## Crystals of two elements, calculated shear modulus, elastic constant C12 and elastic constant C44

Calculated values of shear modulus, elastic constant C12 and elastic constant C44 for 11 crystals of two elements follow. Method: SevenNet-0. Program: SevenNet 0.13.0.

\begin{tabular}{lrrrr}
\hline
crystal & structure & shear modulus (GPa) & C12 (GPa) & C44 (GPa) \\
\hline
Ni2W3 & P4/mmm & 40.89 & 207.04 & 77.9 \\
CrNi4 & I4/m & 67.71 & 144.96 & 105.9 \\
NiS & rock salt & 20.44 & 117.79 & 11.7 \\
Y2S3 & P-3m1 & 17.97 & 66.85 & 41.4 \\
CrBe12 & I4/mmm & 60.28 & 116.44 & 52.5 \\
CoW & WC type & 65.25 & 352.10 & 74.1 \\
LiAg & CsCl type & 5.33 & 39.52 & 12.6 \\
SiC & P3m1 & 121.66 & 138.03 & 106.6 \\
FeNi3 & Cu3Au type & 54.55 & 152.21 & 76.1 \\
Fe2Ni & antifluorite & 21.24 & 115.72 & 32.9 \\
Ni3Ir & R-3m & 75.31 & 211.71 & 59.1 \\
\hline
\end{tabular}

The shear modulus is highest for SiC and lowest for LiAg, at 121.66 GPa and 5.33 GPa. As a rule, the elastic constant C44 is higher where the shear modulus is higher. The tendency fails for Ni3Ir compared with Ni2W3: shear modulus 75.31 GPa against 40.89 GPa, yet elastic constant C44 59.1 GPa against 77.9 GPa, so its elastic constant C44 is lower despite its higher shear modulus.